Calculated mean nearest-neighbour distance and density for crystals that contain nitrogen

We ran SevenNet-0 calculations in SevenNet for 15 crystals that contain nitrogen, and the table shows the resulting mean nearest-neighbour distance and density. No calculation was needed for the mean atomic mass, because it is set by the formula of each crystal.

<table>
<tr><th>crystal</th><th>structure</th><th>mean nearest-neighbour distance (Å)</th><th>density (g/cm³)</th><th>mean atomic mass (u)</th></tr>
<tr><td>Hf4C3N</td><td>Pm-3m</td><td>2.31</td><td>12.9</td><td>96</td></tr>
<tr><td>WMoSiN</td><td>Pmm2</td><td>2.29</td><td>10.1</td><td>80</td></tr>
<tr><td>ZrHfN2</td><td>Pmmn</td><td>2.27</td><td>10.3</td><td>74</td></tr>
<tr><td>PdCu3N</td><td>Pm-3m</td><td>2.10</td><td>8.9</td><td>62</td></tr>
<tr><td>ZrRuMo4N6</td><td>P3m1</td><td>2.18</td><td>8.7</td><td>55</td></tr>
<tr><td>LaCBrN2</td><td>P2_1/m</td><td>1.90</td><td>5.0</td><td>52</td></tr>
<tr><td>Ga2PN</td><td>R3m</td><td>2.09</td><td>4.6</td><td>46</td></tr>
<tr><td>ScGa2InN4</td><td>Pmmm</td><td>2.22</td><td>6.6</td><td>44</td></tr>
<tr><td>Sc3InN4</td><td>Cmmm</td><td>2.26</td><td>5.4</td><td>38</td></tr>
<tr><td>ZrTi2N3</td><td>P-3m1</td><td>2.17</td><td>6.0</td><td>38</td></tr>
<tr><td>SiGeN2O</td><td>P1</td><td>1.71</td><td>3.6</td><td>29</td></tr>
<tr><td>GaPN2O</td><td>Cm</td><td>1.66</td><td>3.9</td><td>29</td></tr>
<tr><td>Sc3AlN4</td><td>Pm-3m</td><td>2.21</td><td>4.2</td><td>27</td></tr>
<tr><td>ScAlN2</td><td>I4_1/amd</td><td>2.03</td><td>4.1</td><td>25</td></tr>
<tr><td>Al2B3N5</td><td>R3m</td><td>1.63</td><td>3.3</td><td>16</td></tr>
</table>

Looking at density and mean nearest-neighbour distance side by side, most crystals with a higher density also show a larger mean nearest-neighbour distance. The trend does not hold for PdCu3N and Sc3InN4. PdCu3N has a higher density than Sc3InN4 (8.9 g/cm³ and 5.4 g/cm³). Its mean nearest-neighbour distance of 2.10 Å is still smaller than the 2.26 Å of Sc3InN4. The largest mean nearest-neighbour distance in this set belongs to Hf4C3N (2.31 Å). The smallest belongs to Al2B3N5 (1.63 Å).